Listed here are 7 crystals that contain hafnium together with their formation energy, volume per atom and maximum zone-centre phonon frequency without LO shift, each calculated with MACE-MPA-0 in MACE 0.3.16.

| crystal | formation energy (eV/atom) | volume per atom (Å³) | max. phonon at Γ, no LO shift (cm⁻¹) |
|---|---|---|---|
| BaZrHfPbO6 (Pmmm) | -3.039 | 14.90 | 746.8 |
| HfTiS2O2 (Cmmm) | -2.177 | 15.74 | 601.2 |
| Hf3NbN4 (Pmmm) | -1.623 | 11.56 | 494.5 |
| Hf2TiNiSi4 (Pm) | -0.602 | 15.21 | 386.9 |
| HfTa2Mo2C5 (C2/m) | -0.457 | 11.18 | 641.6 |
| HfC (zinc blende) | -0.377 | 15.99 | 383.3 |
| Hf3Cr2Al3 (P6_3/mcm) | -0.215 | 16.91 | 284.1 |

- Of the crystals in the table, Hf3Cr2Al3 has the largest volume per atom (16.91 Å³) and HfTa2Mo2C5 the smallest (11.18 Å³).
- A higher maximum zone-centre phonon frequency without LO shift generally goes together with a smaller volume per atom in this table.
- BaZrHfPbO6 and Hf3NbN4 run against this tendency. BaZrHfPbO6 has the higher maximum zone-centre phonon frequency without LO shift of the two (746.8 cm⁻¹ against 494.5 cm⁻¹), yet its volume per atom is larger (14.90 Å³ against 11.56 Å³).

These results do not indicate whether every crystal listed can be prepared, and some are purely hypothetical.